Calculated ionisation energy, minimum direct gap and electron affinity for single layers

Below are 10 single layers. We calculated their ionisation energy, minimum direct gap and electron affinity with HSE06, using Quantum ESPRESSO. The crystal structures were relaxed beforehand with another method, r2SCAN.

| crystal | ionisation energy (eV) | minimum direct gap (eV) | electron affinity (eV) |
|---|---|---|---|
| YCl3 | 9.4 | 6.5 | 2.900 |
| FeCl3 | 8.7 | 3.1 | 5.585 |
| ZnH2O2 | 5.0 | 3.9 | 1.146 |
| ZrBr2 | 4.8 | 1.2 | 3.606 |
| CdBr2 | 8.0 | 4.3 | 3.705 |
| CdCl2 | 8.9 | 5.2 | 3.736 |
| HfBr2 | 4.8 | 1.5 | 3.393 |
| CdH2O2 | 5.4 | 3.7 | 1.720 |
| CaH2O2 | 6.0 | 5.2 | 0.883 |
| CdI2 | 7.2 | 3.7 | 3.780 |

As a rule, a higher ionisation energy comes with a larger minimum direct gap. There may be exceptions. Take FeCl3 and ZnH2O2. The ionisation energy of FeCl3 is higher (8.7 eV vs. 5.0 eV), but its minimum direct gap is smaller (3.1 eV vs. 3.9 eV). This goes against the trend.